For 12 crystals that contain zinc, the table lists elastic constants C33. These are calculated values, obtained with PBEsol in Quantum ESPRESSO 7.5. Just to be clear, the mean atomic masses are not computed results but are simply derived from the formulae.

| crystal | structure | C33 (GPa) | mean atomic mass (u) |
|---|---|---|---|
| ZnHgS2 | P-4m2 | 91.85 | 82.52 |
| ZnBeTe2 | P3m1 | 122.11 | 82.40 |
| Ca2ZnP2 | I4/mmm | 114.19 | 41.50 |
| ZnPd | P4/mmm | 197.37 | 85.90 |
| ZnSe | P4_2/mnm | 111.87 | 72.18 |
| Mg3ZnSe4 | P4/mmm | 129.38 | 56.77 |
| Mg2ZnO3 | I4/mmm | 283.21 | 27.00 |
| Mg3ZnO4 | R-3m | 331.05 | 25.29 |
| YZn | CsCl type | 126.80 | 77.14 |
| Zn3Hg2Te5 | I-4m2 | 64.35 | 123.53 |
| ZnSiO3 | R-3 | 310.45 | 28.29 |
| Zn3Te2Se | I-4m2 | 75.18 | 88.39 |

The elastic constant C33 ranges from 64.35 GPa for Zn3Hg2Te5 up to 331.05 GPa for Mg3ZnO4. In most cases a higher mean atomic mass goes with a lower elastic constant C33, although there are exceptions.

The trend breaks down for ZnPd and Ca2ZnP2. Although ZnPd has the higher mean atomic mass of the two (85.90 u and 41.50 u), its elastic constant C33 is higher than that of Ca2ZnP2 (197.37 GPa and 114.19 GPa). Likewise, ZnBeTe2 has a mean atomic mass of 82.40 u and ZnSe one of 72.18 u, so the mean atomic mass of ZnBeTe2 is higher. Even so, the elastic constant C33 of ZnBeTe2 (122.11 GPa) is higher than that of ZnSe (111.87 GPa). Split the table into the 3 crystals that contain oxygen and the rest, and the mean elastic constant C33 is 308.24 GPa in the first group and 114.79 GPa in the second.